## Tabulated transverse speed of sound, Poisson's ratio and longitudinal speed of sound for crystals that contain tantalum

For 21 crystals that contain tantalum, the transverse speed of sound, Poisson's ratio and longitudinal speed of sound were calculated with PET-MAD-S 1.6 in UPET, and the results are collected in the following table.

| crystal | transverse speed of sound (km/s) | Poisson's ratio | longitudinal speed of sound (km/s) |
|---|---|---|---|
| Ta2NbV3N6 (P-6) | 4.60 | 0.24 | 7.88 |
| TaNb2CN2 (C2) | 4.41 | 0.20 | 7.22 |
| Ta2VN3 (R32) | 4.17 | 0.24 | 7.11 |
| TaVCN (Cm) | 4.22 | 0.22 | 7.03 |
| Ti2Ta2VC5 (R-3m) | 4.17 | 0.23 | 7.00 |
| Ti2TaNbN4 (Cmmm) | 3.69 | 0.31 | 6.98 |
| TaMo2CN2 (P-6m2) | 3.84 | 0.26 | 6.77 |
| TiTa2NbC4 (C2/m) | 3.98 | 0.22 | 6.67 |
| TaNbAsN (Cm) | 3.64 | 0.23 | 6.14 |
| TaSi3Ge2C2 (P3m1) | 3.09 | 0.31 | 5.87 |
| Hf2Ta3C5 (R-3m) | 3.36 | 0.24 | 5.75 |
| TaWMoC2 (R3m) | 3.08 | 0.30 | 5.72 |
| TaNbN (P31m) | 2.87 | 0.31 | 5.50 |
| Ta4Al3 (P6/mmm) | 3.13 | 0.23 | 5.30 |
| TaNbP2 (P-6) | 2.56 | 0.34 | 5.16 |
| Ta2N (P-31m) | 2.70 | 0.30 | 5.01 |
| TaVIn2O8 (Amm2) | 2.67 | 0.28 | 4.87 |
| TaMo2 (P-3m1) | 2.57 | 0.30 | 4.79 |
| TaV6 (I4/mmm) | 1.84 | 0.41 | 4.63 |
| Ta7Ir (Pm-3) | 2.11 | 0.31 | 3.99 |
| K6TaNbSe8 (R3) | 1.36 | 0.33 | 2.69 |

In general, a higher transverse speed of sound is accompanied by a higher longitudinal speed of sound, although the relation is not strict. The tendency does not hold for TiTa2NbC4 and Ti2TaNbN4. Here TiTa2NbC4 has the higher transverse speed of sound (3.98 km/s, against 3.69 km/s for Ti2TaNbN4), but its longitudinal speed of sound, 6.67 km/s, is lower than the 6.98 km/s found for Ti2TaNbN4.